### Mean nearest-neighbour distance, band gap, maximum zone-centre phonon frequency without LO shift and minimum optical phonon frequency of crystals that contain sodium

Listed below are 9 crystals that contain sodium with their mean nearest-neighbour distance, band gap, maximum zone-centre phonon frequency without LO shift and minimum optical phonon frequency, as obtained from PBEsol calculations in GPAW.

| crystal | mean nearest-neighbour distance (Å) | band gap (eV) | max. phonon at Γ, no LO shift (cm⁻¹) | min. optical phonon at Γ (cm⁻¹) |
|---|---|---|---|---|
| NaHg3 (Cu3Au type) | 3.194 | 0.000 | 157.8 | 42 |
| NaYAsBr (P4/mmm) | 2.859 | 0.000 | 188.7 | 62 |
| Na6BiN (P-6m2) | 2.698 | 0.000 | 285.2 | -137 |
| NaGa2AgTe4 (I-4) | 2.687 | 0.724 | 207.8 | 21 |
| NaAuS (P6_3/mmc) | 2.677 | 0.000 | 175.4 | 33 |
| NaAsPI (P4mm) | 2.591 | 0.707 | 507.8 | 52 |
| NaAlS2 (I4_1/amd) | 2.373 | 2.054 | 468.9 | -179 |
| Na2ZnSnO4 (C2/m) | 2.162 | 1.677 | 560.3 | 135 |
| NaTlGeF6 (F-43m) | 2.004 | 5.079 | 609.5 | 54 |

In general, a larger mean nearest-neighbour distance goes with a smaller band gap in this table, although the relation does not hold for every pair. An exception to this tendency is NaGa2AgTe4: its mean nearest-neighbour distance is larger than that of NaAuS (2.687 Å against 2.677 Å), yet its band gap is larger (0.724 eV against 0.000 eV). Band gaps calculated with PBEsol are usually smaller than measured ones. The phonon frequencies are tabulated with imaginary values written as negative numbers. Any negative value therefore marks the structure as unstable in this form.